## Maximum atomic spin moments computed for a set of crystals of three elements

The table lists the maximum atomic spin moments of 11 crystals of three elements, calculated with LDA in SIESTA. The structures were not relaxed with the method used here but with PBEsol. The mean atomic mass is fixed by the formula of each crystal.

| crystal | mean atomic mass (u) | max. spin moment of an atom (μB) |
|---|---|---|
| CoRuSi2 (P2_1) | 54.04 | 0.0 |
| LiV2O4 (spinel) | 24.69 | 1.0 |
| MnCoB2 (I-4m2) | 33.87 | 1.3 |
| Mn3PtN (R-3m) | 74.78 | 1.6 |
| Co2NiAg (P4/mmm) | 71.11 | 1.6 |
| MnCo9Pt2 (P-3m1) | 81.29 | 2.1 |
| Mn3PtN (P-4m2) | 74.78 | 2.7 |
| Fe5SnN6 (C2/m) | 40.16 | 2.9 |
| Mn4HgPb (P-6m2) | 104.59 | 3.4 |
| MnCoPd2 (Pmmm) | 81.68 | 3.6 |
| MnPtSb (P4/nmm) | 123.93 | 3.7 |

Most crystals with a higher mean atomic mass also show a larger maximum atomic spin moment. The tendency does not hold for Mn3PtN (R-3m) and Fe5SnN6. Although Mn3PtN (R-3m) has a higher mean atomic mass, 74.78 u against 40.16 u, its maximum atomic spin moment of 1.6 μB is smaller than the 2.9 μB of Fe5SnN6. CoRuSi2 and MnCoB2 also depart from the tendency. Although CoRuSi2 has the higher mean atomic mass of the two (54.04 u against 33.87 u), its maximum atomic spin moment of 0.0 μB is smaller than the 1.3 μB found for MnCoB2.